## Films that contain platinum, calculated density of states near the Fermi level, work function and surface energy

The table below lists density of states near the Fermi level, work function and surface energy for 10 films that contain platinum, calculated with r2SCAN in the unnamed plane-wave code.

```
crystal            crystal structure    film  DOS within 0.2 eV of the Fermi level (states/eV per atom)  work function (eV)  surface energy (J/m²)
Pd2Pt7(0001)                   P-31m   6.8 Å                                                       2.27                5.85                  1.644
Pt3Rh(111)                Cu3Au type   6.7 Å                                                       2.11                5.63                  1.889
Pt4B(0001)                      R-3m  21.0 Å                                                       0.66                5.54                  1.364
Pt3O4(111)                     Pm-3n   8.1 Å                                                       0.81                5.54                  1.736
PtAs(10-10)                NiAs type   6.7 Å                                                       0.60                5.04                  0.610
Ni2PtRu3(100)                   Pmma   5.6 Å                                                       1.51                4.90                  2.637
PtSi(110)                       Pnma   7.6 Å                                                       0.32                4.86                  1.548
Al6NiCuPt2(11-20)               P3m1   8.3 Å                                                       0.33                4.83                  1.546
ThPt2B2C(100)                 I4/mmm   5.7 Å                                                       0.53                4.28                  2.134
BaPtSi3(100)                    I4mm  11.0 Å                                                       0.41                3.54                  0.858
```

- Density of states near the Fermi level is highest for Pd2Pt7(0001) (2.27 states/eV per atom) and lowest for PtSi(110) (0.32 states/eV per atom).
- Crystals with a larger work function mostly have a higher density of states near the Fermi level as well.
- An exception: Pt4B(0001) has a work function of 5.54 eV against 4.90 eV for Ni2PtRu3(100), so the larger value, but a density of states near the Fermi level of 0.66 states/eV per atom against 1.51 states/eV per atom, which is lower.
- The same deviation appears for PtSi(110) and ThPt2B2C(100). With 4.86 eV against 4.28 eV, the work function of PtSi(110) is larger. Its density of states near the Fermi level, 0.32 states/eV per atom, is nevertheless lower than that of ThPt2B2C(100), 0.53 states/eV per atom.
- For Ni2PtRu3(100) and Al6NiCuPt2(11-20), work function is nearly equal at 4.90 eV and 4.83 eV, while density of states near the Fermi level differs clearly, 1.51 states/eV per atom against 0.33 states/eV per atom.